For this part of the report we calculated the band gaps of 8 crystals that contain yttrium using AM05 in SIESTA, and the results are collected in the table. The geometries were relaxed first, using r2SCAN, and then kept fixed for these calculations. The mean atomic mass column is simply worked out from each formula.

| crystal | band gap (eV) | mean atomic mass (u) |
|---|---|---|
| Y2Si2O7 (P2_1/c) | 5.08 | 31.5 |
| LuYAl2O6 (P2_1/c) | 2.83 | 41.4 |
| Y2Zr2O7 (Fd-3m) | 2.83 | 42.9 |
| YBiO3 (P-3m1) | 2.06 | 69.2 |
| YSc4GaN6 (Cm) | 0.21 | 35.2 |
| YInCo2 (Pmma) | 0.00 | 80.4 |
| YAgSn (P6_3mc) | 0.00 | 105.2 |
| Ba2YCu3O8 (P4/mmm) | 0.00 | 48.7 |

- When we compare the band gap with the mean atomic mass, we see that a larger band gap usually comes with a lower mean atomic mass.
- Y2Zr2O7 and YSc4GaN6 depart from this pattern. The band gap is larger for Y2Zr2O7 (2.83 eV) than for YSc4GaN6 (0.21 eV), yet the mean atomic mass of Y2Zr2O7, at 42.9 u, is higher than the 35.2 u found for YSc4GaN6.
- The 5 crystals that contain oxygen have a mean band gap of 2.56 eV, compared with 0.07 eV for the others.